**Computed lattice parameter a, density and maximum atomic spin moment of crystals of space group F-43m that contain oxygen**

This table gives the lattice parameter a, density and maximum atomic spin moment of 12 crystals of space group F-43m that contain oxygen. The values come from PBE calculations run in VASP. The mean atomic mass follows directly from the formula of each crystal.

| crystal | mean atomic mass (u) | a (Å) | density (g/cm³) | max. spin moment of an atom (μB) |
|---|---|---|---|---|
| SrDyPbSbO6 | 68 | 8.4175 | 7.5 | 4.82 |
| SrEuHfSnO6 | 63 | 8.2398 | 7.5 | 6.68 |
| CaFePbBiO6 | 61 | 8.1959 | 7.3 | 2.47 |
| BaSrDySbO6 | 61 | 8.4647 | 6.6 | 4.81 |
| SrDyCdSbO6 | 58 | 8.3408 | 6.6 | 4.95 |
| SrFeRuPbO6 | 55 | 7.9378 | 7.3 | 3.73 |
| SrDyMgSbO6 | 49 | 8.3241 | 5.7 | 4.90 |
| SrNbCrGeO6 | 40 | 7.8787 | 5.4 | 2.62 |
| CdFe4GeO8 | 38 | 8.6672 | 5.5 | 3.82 |
| Fe2CoO4 | 34 | 8.3778 | 5.3 | 3.55 |
| Fe5NiO8 | 33 | 8.3701 | 5.3 | 3.53 |
| Al4CdCuO8 | 29 | 8.3366 | 4.7 | 0.60 |

CdFe4GeO8 has the largest lattice parameter a, with 8.6672 Å. SrNbCrGeO6 has the smallest, with 7.8787 Å. In this table, the maximum atomic spin moment does not follow the lattice parameter a in any clear way. SrDyCdSbO6 and Al4CdCuO8 agree closely in lattice parameter a, with 8.3408 Å and 8.3366 Å. They differ clearly in maximum atomic spin moment, with 4.95 μB and 0.60 μB.